**Notes on films with (11-20) faces that contain sulfur: electron affinity, surface energy and minimum direct gap**

Below are 17 films with (11-20) faces that contain sulfur. For each, the electron affinity, surface energy and minimum direct gap were calculated with PBE, using GPAW.

```
crystal            crystal structure    film  electron affinity (eV)  surface energy (J/m²)  minimum direct gap (eV)
NaLiAl2S4(11-20)                P3m1   3.8 Å                    2.98                    0.0                      3.1
CdHgTeS(11-20)                   R3m   4.4 Å                    3.80                    0.1                      1.7
Hg2SeS(11-20)                   P3m1   6.5 Å                    4.53                    0.1                      1.2
Zn2CdHgS4(11-20)                P3m1   4.0 Å                    3.86                    0.2                      2.2
CdHg2S3(11-20)                  P3m1   8.5 Å                    4.74                    0.2                      1.0
Zn2Hg2SeS3(11-20)               P3m1  10.2 Å                    4.51                    0.2                      1.2
CdHgS2(11-20)                   P3m1   6.3 Å                    4.34                    0.3                      1.6
Zn2SeS(11-20)                    R3m   4.0 Å                    3.37                    0.3                      2.6
CdZnS2(11-20)                    R3m   4.0 Å                    3.72                    0.3                      2.4
MgCd2SeS2(11-20)                P3m1   4.2 Å                    3.77                    0.3                      2.4
ZnCdSeS(11-20)                  P3m1   6.2 Å                    3.97                    0.3                      2.0
MgZn2CdS4(11-20)                P3m1   9.9 Å                    3.79                    0.4                      2.2
MgCdSeS(11-20)                   R3m   6.3 Å                    3.82                    0.4                      2.2
ZnS(11-20)                    P6_3mc   5.8 Å                    3.57                    0.4                      2.6
MgPbSeS(11-20)                   R3m   6.1 Å                    3.78                    0.5                      0.8
Ga2CS(11-20)                     R3m   7.0 Å                    4.20                    1.0                      1.1
Al2CS(11-20)                    R-3m   9.6 Å                    4.59                    1.4                      0.4
```

The minimum direct gap and the electron affinity tend to move in opposite directions. Where the minimum direct gap is larger, the electron affinity is mostly smaller. CdHgS2(11-20) is an exception. Its minimum direct gap is larger than that of MgPbSeS(11-20) (1.6 eV against 0.8 eV). Yet its electron affinity, 4.34 eV, is larger than that of MgPbSeS(11-20), 3.78 eV. The minimum direct gap spans a range from 0.4 eV for Al2CS(11-20) to 3.1 eV for NaLiAl2S4(11-20).